This table holds band gaps of 10 crystals of space group Amm2. None of it is measured. I calculated everything with PBEsol in Quantum ESPRESSO 7.5. The geometries come from an earlier LDA relaxation. The mean atomic mass is not computed. I derived it from the formula. The band gaps here are from PBEsol, which usually underestimates them relative to measurement.

| crystal | mean atomic mass (u) | band gap (eV) |
|---|---|---|
| LiYS2O8 | 24 | 5.0 |
| YCuS2O8 | 29 | 2.2 |
| YAgS2O8 | 32 | 2.8 |
| VSbO5 | 36 | 0.3 |
| YAuS2O8 | 40 | 1.6 |
| BaTiO3 | 47 | 2.0 |
| Mg2HfPbO6 | 53 | 1.0 |
| Sr2HfPbO6 | 66 | 1.1 |
| NbWB2 | 75 | 0.0 |
| Cs2Nb2I3Br3 | 107 | 0.7 |

The band gap ranges from 0.0 eV for NbWB2 to 5.0 eV for LiYS2O8. Crystals with a higher mean atomic mass mostly have a smaller band gap. Sr2HfPbO6 and VSbO5 go against this. Sr2HfPbO6 has the higher mean atomic mass (66 u against 36 u), yet its band gap is larger: 1.1 eV against 0.3 eV.